### Calculated lattice parameter a, formation energy and density for a set of crystals of space group P3m1 that contain carbon

Calculations with PBE in GPAW 26.7.0 provided the lattice parameter a, formation energy and density of the 18 crystals of space group P3m1 that contain carbon collected in the following table.

| crystal | a (Å) | formation energy (eV/atom) | density (g/cm³) |
|---|---|---|---|
| K2Pb2CS | 3.983 | 0.23 | 5.1 |
| Ge4SnC | 3.922 | 0.52 | 5.3 |
| SiSn2C | 3.912 | 0.68 | 5.3 |
| Si6GeC | 3.697 | 0.26 | 2.9 |
| SnPbC2 | 3.671 | 1.08 | 8.3 |
| ZrSi5Ge3C3 | 3.547 | 0.25 | 4.0 |
| Si2GeSnC2 | 3.526 | 0.41 | 4.7 |
| Ge4SnC3 | 3.514 | 0.68 | 5.7 |
| Al2CuGeC | 3.487 | 0.26 | 4.5 |
| Al2CdGeC | 3.312 | 0.20 | 4.4 |
| Ti3Ge2SnC2 | 3.312 | 0.21 | 5.1 |
| Si2PbC3 | 3.307 | 0.54 | 6.4 |
| HfSi4GeC6 | 3.193 | -0.04 | 5.1 |
| GeSiC2 | 3.183 | 0.09 | 4.5 |
| TaSi4C5 | 3.157 | -0.07 | 5.2 |
| HfTaVC3 | 3.155 | -0.67 | 11.3 |
| ZrTaCN | 3.138 | -1.08 | 10.6 |
| Ta2V3CN4 | 2.868 | -0.89 | 9.9 |

A larger lattice parameter a is, for the most part, accompanied by a higher formation energy. K2Pb2CS and Ge4SnC3 do not follow the tendency. The lattice parameter a is 3.983 Å for K2Pb2CS and 3.514 Å for Ge4SnC3, so larger for K2Pb2CS, while the formation energy of K2Pb2CS (0.23 eV/atom) is lower than that of Ge4SnC3 (0.68 eV/atom). In the comparison of ZrSi5Ge3C3 with Si2PbC3, the expected relation is again not observed: ZrSi5Ge3C3 shows the larger lattice parameter a (3.547 Å versus 3.307 Å), and yet its formation energy of 0.25 eV/atom is lower than the value of 0.54 eV/atom for Si2PbC3. Among the crystals in the table, K2Pb2CS has the largest lattice parameter a, at 3.983 Å, and Ta2V3CN4 has the smallest lattice parameter a, at 2.868 Å.